Calculated densities of states near the Fermi level for crystals that contain iridium

The table below covers 17 crystals that contain iridium. Its columns give the densities of states near the Fermi level. None of these values was measured. They come from PBE calculations in VASP. Before these calculations, the structures had been relaxed with PBEsol. The mean atomic mass is not a calculated result. It follows from the formula.

\begin{tabular}{lrrr}
\hline
crystal & structure & mean atomic mass (u) & DOS within 0.2 eV of the Fermi level (states/eV per atom) \\
\hline
IrRu & P3m1 & 146.6 & 0.88 \\
Ir4Si3Ge & Pm & 115.7 & 0.45 \\
CuIr2 & I4/mcm & 149.3 & 1.40 \\
HfTiIr2Si4 & Pm & 90.4 & 0.55 \\
Ag3Ir3Sb2 & P4mm & 143.0 & 0.47 \\
CuIr & WC type & 127.9 & 1.16 \\
RhIr3 & I4/mmm & 169.9 & 1.00 \\
NiIrSi2 & Pmm2 & 76.8 & 0.28 \\
NiCu2Ir & Cm & 94.5 & 1.07 \\
Al4Co2NiIr & Pmmm & 59.6 & 0.42 \\
IrRuSi4 & P4/mmm & 67.6 & 0.55 \\
FeIrTeC & Pmn2\_1 & 96.9 & 0.58 \\
IrWGe2 & Heusler & 130.3 & 0.57 \\
IrRu & R-3m & 146.6 & 0.90 \\
CuIr & P-3m1 & 127.9 & 0.80 \\
CoNiIrSi6 & Imm2 & 53.2 & 0.26 \\
IrWO4 & Cmmm & 73.3 & 0.27 \\
\hline
\end{tabular}

In most cases a higher mean atomic mass goes with a higher density of states near the Fermi level. Ag3Ir3Sb2 and NiCu2Ir break the pattern. Ag3Ir3Sb2 has the higher mean atomic mass, at 143.0 u against 94.5 u. Its density of states near the Fermi level, 0.47 states/eV per atom, is lower than the 1.07 states/eV per atom of NiCu2Ir. The same happens with IrRu (P3m1) and CuIr (WC type). IrRu (P3m1) has a higher mean atomic mass than CuIr (WC type) (146.6 u vs. 127.9 u). But the density of states near the Fermi level of IrRu (P3m1) is lower: 0.88 states/eV per atom vs. 1.16 states/eV per atom.